### Table of longitudinal speed of sound, Poisson's ratio and bulk modulus for crystals of space group P-4m2

Using VASP with PBEsol, I obtained the longitudinal speed of sound, Poisson's ratio and bulk modulus of 10 crystals of space group P-4m2, listed in the table below.

| crystal | longitudinal speed of sound (km/s) | Poisson's ratio | bulk modulus (GPa) |
|---|---|---|---|
| LiIn3P2Te2 | 3.59 | 0.32 | 40.99 |
| Hg2TeS | 2.89 | 0.39 | 49.33 |
| LiAl3As2Se2 | 4.86 | 0.29 | 51.81 |
| CdPbP2 | 3.84 | 0.32 | 57.03 |
| Al3GaSb2As2 | 4.94 | 0.27 | 61.68 |
| ZnCuS2 | 5.15 | 0.37 | 85.92 |
| Be2SeS | 6.94 | 0.22 | 87.40 |
| Sc2PdPtSb2 | 4.77 | 0.30 | 118.12 |
| GaIn3N4 | 5.79 | 0.32 | 145.47 |
| TaW7 | 5.06 | 0.31 | 306.35 |

Looking at the longitudinal speeds of sound and bulk moduli together, a higher longitudinal speed of sound is mostly accompanied by a higher bulk modulus. For Be2SeS and TaW7, the trend is reversed: Be2SeS has the higher longitudinal speed of sound of the two (6.94 km/s and 5.06 km/s), but the bulk modulus of Be2SeS (87.40 GPa) is lower than that of TaW7 (306.35 GPa). Although their longitudinal speeds of sound are almost equal, at 5.15 km/s for ZnCuS2 and 5.06 km/s for TaW7, the bulk modulus differs clearly: 85.92 GPa against 306.35 GPa. Be2SeS has the highest longitudinal speed of sound in the table, at 6.94 km/s, while the lowest longitudinal speed of sound, 2.89 km/s, belongs to Hg2TeS.